In what follows, 19 crystals of two elements are compared by their mean nearest-neighbour distance, density of states near the Fermi level, bulk modulus and transverse speed of sound, all calculated with LDA in GPAW 26.7.0.

```
crystal	structure	mean nearest-neighbour distance (Å)	DOS within 0.2 eV of the Fermi level (states/eV per atom)	bulk modulus (GPa)	transverse speed of sound (km/s)
ScPd3	Cu3Au type	2.7591	0.709	187	2.7
LaPd3	Cu3Au type	2.9118	0.241	144	2.3
VIr	P4/mmm	2.6291	1.057	316	3.0
SiGe	NiAs type	2.5915	0.364	86	2.5
Pd3Ru	Cu3Au type	2.6963	1.490	259	2.9
InPt3	Cu3Au type	2.8000	0.719	244	2.0
ScN	rock salt	2.2108	0.034	230	6.3
LuPd3	Cu3Au type	2.8132	0.630	175	2.4
LiAu3	Cu3Au type	2.8072	0.305	145	1.6
LiZn	Fd-3m	2.5746	0.293	56	2.7
VGa	P4/mmm	2.6037	0.687	178	2.9
LaCu2	P6/mmm	2.6494	0.590	83	1.6
BaIn3	Cu3Au type	3.4231	0.588	41	1.9
MnFe2	CdI2 type	2.3946	1.556	342	4.4
NbMo3	P4/mmm	2.7169	0.501	266	3.4
InPd	CsCl type	2.7841	0.336	150	1.8
Hg2Pd	P4/mmm	2.7367	0.402	102	1.5
LuZn	CsCl type	2.9256	0.913	83	2.0
ZrC	rock salt	2.3156	0.151	249	5.1
```

- The bulk modulus ranges from 41 GPa for BaIn3 to 342 GPa for MnFe2.
- Crystals with a higher transverse speed of sound mostly have a higher bulk modulus as well.
- An exception appears with LiZn and InPd. Although LiZn has the higher transverse speed of sound (2.7 km/s against 1.8 km/s), its bulk modulus of 56 GPa is lower than the 150 GPa of InPd.
- Another counterexample involves ScN and VIr. The transverse speed of sound of ScN is higher, at 6.3 km/s against 3.0 km/s for VIr, whereas its bulk modulus, 230 GPa, is lower than that of VIr, 316 GPa.